Computed formation energy and volume per atom for crystals that contain bromine

Here we look at 15 crystals that contain bromine. For each one, PET-MAD-S 1.6 calculations in UPET 0.3.1 gave the formation energy and volume per atom shown in the table.

```
crystal      structure  formation energy (eV/atom)  volume per atom (Å³)
SrBrF           P4/nmm                      -3.474                22.070
Na5LiBr2Cl4         C2                      -2.018                22.600
Li2BrCl           P3m1                      -1.955                22.670
Ag5Br4F         I4/mmm                      -0.612                23.825
CdSbS2Br          C2/m                      -0.699                25.340
CsTlBrF2          Imm2                      -2.091                27.759
KAgBr2           P-3m1                      -1.277                29.341
KAgPdBr4          Pmmm                      -0.940                29.749
Cs2CuAsBr6      P4/mmm                      -1.205                30.941
TlBr         CsCl type                      -1.085                32.208
TlPbBr3           Pnma                      -1.174                33.949
K2TeBr6         P4/mnc                      -1.292                34.221
Na3ScBr4F2      I4/mmm                      -2.356                34.713
NaSnBr2Cl       P4/mmm                      -1.170                36.633
RbBr         rock salt                      -2.100                41.734
```

Sorting by volume per atom does not sort the crystals by formation energy in any clear way, so the two seem unrelated in this table. The volume per atom ranges from 22.070 Å³ for SrBrF up to 41.734 Å³ for RbBr.